Crystals of space group P4/mmm: density, volume per atom and minimum direct gap

The table below lists the density, volume per atom and minimum direct gap of 18 crystals of space group P4/mmm, as calculated with SCAN in VASP 6.6.1. Unlike the other columns, the mean atomic mass was not calculated but derived from the formula.

| crystal | density (g/cm³) | volume per atom (Å³) | mean atomic mass (u) | minimum direct gap (eV) |
|---|---|---|---|---|
| TiSnPb2O6 | 8.81 | 12.76 | 67.7 | 2.210 |
| Ba2HfTiO6 | 7.32 | 13.55 | 59.7 | 2.340 |
| SrZrSeO2 | 5.09 | 18.90 | 58.0 | 2.739 |
| HfAl2PbO6 | 8.92 | 9.98 | 53.6 | 3.409 |
| CaZr2PbO6 | 6.19 | 14.09 | 52.6 | 3.188 |
| SrTi2PbO6 | 6.72 | 12.02 | 48.7 | 2.432 |
| BaTi2SnO6 | 6.02 | 12.35 | 44.8 | 1.859 |
| SrCaZr2O6 | 4.80 | 14.06 | 40.6 | 4.215 |
| YScN2 | 5.12 | 13.13 | 40.5 | 0.434 |
| BaZrAl2O6 | 6.03 | 10.42 | 37.9 | 2.544 |
| YAlN2 | 4.96 | 12.05 | 36.0 | 0.845 |
| SrZrAl2O6 | 5.48 | 9.97 | 32.9 | 2.738 |
| GaAlN2 | 5.87 | 8.81 | 31.2 | 2.805 |
| SrTiAl2O6 | 4.86 | 9.76 | 28.5 | 0.987 |
| CaZrAl2O6 | 4.83 | 9.68 | 28.1 | 2.850 |
| MgZrAl2O6 | 4.67 | 9.44 | 26.5 | 3.093 |
| MgScNO | 3.91 | 10.55 | 24.8 | 1.253 |
| MgTiAl2O6 | 4.00 | 9.22 | 22.2 | 1.070 |

SrZrSeO2 is found to have the largest volume per atom in the table (18.90 Å³), while GaAlN2 has the smallest (8.81 Å³). Crystals with a larger volume per atom mostly have a higher mean atomic mass as well. YScN2 and HfAl2PbO6 run against this tendency. Although YScN2 has the larger volume per atom (13.13 Å³, compared with 9.98 Å³ for HfAl2PbO6), its mean atomic mass of 40.5 u is lower than the 53.6 u of HfAl2PbO6. The tendency is also not followed by CaZr2PbO6 and TiSnPb2O6. For CaZr2PbO6, the volume per atom (14.09 Å³) is larger than for TiSnPb2O6 (12.76 Å³), but the mean atomic mass (52.6 u) is lower than for TiSnPb2O6 (67.7 u). Along MgZrAl2O6 9.44 Å³, CaZrAl2O6 9.68 Å³, SrZrAl2O6 9.97 Å³, BaZrAl2O6 10.42 Å³, where only one element moves down its group, each step is accompanied by a rise in the volume per atom. HfAl2PbO6 (volume per atom 9.98 Å³, mean atomic mass 53.6 u) and SrZrAl2O6 (volume per atom 9.97 Å³, mean atomic mass 32.9 u) agree closely in the first property but not in the second. A mean volume per atom of 9.93 Å³ is found for the 9 crystals that contain aluminium, compared with 13.49 Å³ for the rest.